We compute the density, formation energy and mean nearest-neighbour distance of 11 crystals of three elements with PET-OMAD-S, using UPET, and collect the results in the table. The formula alone fixes the mean atomic mass, so the calculations do not affect it.

```
crystal	density (g/cm³)	mean atomic mass (u)	formation energy (eV/atom)	mean nearest-neighbour distance (Å)
La2YS3 (Immm)	5.559	77.2	-2.079	2.81
CuAg2Sn (P2_1/m)	9.875	99.5	0.000	2.74
Cd2SeS (I2_12_12_1)	5.288	84.0	-0.596	2.55
MgZn5As4 (P-42m)	5.284	65.1	-0.023	2.53
Ta2Nb3P5 (Amm2)	8.522	79.5	-1.066	2.52
Hf2PC (R-3m)	11.287	100.0	-1.164	2.39
TiNbC2 (P2/m)	6.537	41.2	-0.822	2.17
Cu3PS4 (Pmn2_1)	4.343	43.7	-0.334	2.15
Si3PbC4 (Amm2)	5.826	42.4	0.355	1.93
ScAl3N4 (P3m1)	3.326	22.7	-1.500	1.91
AlCN2 (P6_3/mmc)	3.136	16.8	-0.258	1.47
```

Si3PbC4 shows the highest formation energy in the table (0.355 eV/atom), while La2YS3 shows the lowest (-2.079 eV/atom). Sorting by the mean nearest-neighbour distance leaves the formation energy without any clear pattern. MgZn5As4 and Ta2Nb3P5 have nearly the same mean nearest-neighbour distance (2.53 Å and 2.52 Å) but clearly different values of the formation energy (-0.023 eV/atom and -1.066 eV/atom).